# Exercise: comparing Fermi velocity, density and density of states near the Fermi level across crystals that contain silver

In this exercise we look at 9 crystals that contain silver. For each one, the Fermi velocity, density and density of states near the Fermi level were calculated with WC, using SIESTA.

```
crystal            mean Fermi velocity (×10⁵ m/s)  density (g/cm³)  DOS within 0.2 eV of the Fermi level (states/eV per atom)
AgAu3 (I4/mmm)                             12.597             17.1                                                      0.267
Ag3Au (P-6m2)                              13.189             12.7                                                      0.272
MgAg (CsCl type)                           12.860              6.2                                                      0.278
ScAg2 (I4/mmm)                              5.152              8.0                                                      0.394
InAgBi (Imm2)                               9.205              9.8                                                      0.432
NiAg2Sn (F-43m)                             7.559              9.9                                                      0.442
LuAg (CsCl type)                            6.346             11.0                                                      0.525
AgW3 (Cu3Au type)                           6.350             17.3                                                      0.544
CoAg (P4/mmm)                               2.808             10.0                                                      1.144
```

- If we sort by density of states near the Fermi level, CoAg comes out on top with 1.144 states/eV per atom and AgAu3 ends up last with 0.267 states/eV per atom.
- Now compare density of states near the Fermi level with Fermi velocity. On the whole, the crystals with a higher density of states near the Fermi level are the ones whose Fermi velocity is lower.
- A departure from this is found for NiAg2Sn and ScAg2. Although the density of states near the Fermi level of NiAg2Sn is higher (0.442 states/eV per atom versus 0.394 states/eV per atom), its Fermi velocity is higher (7.559 ×10⁵ m/s versus 5.152 ×10⁵ m/s).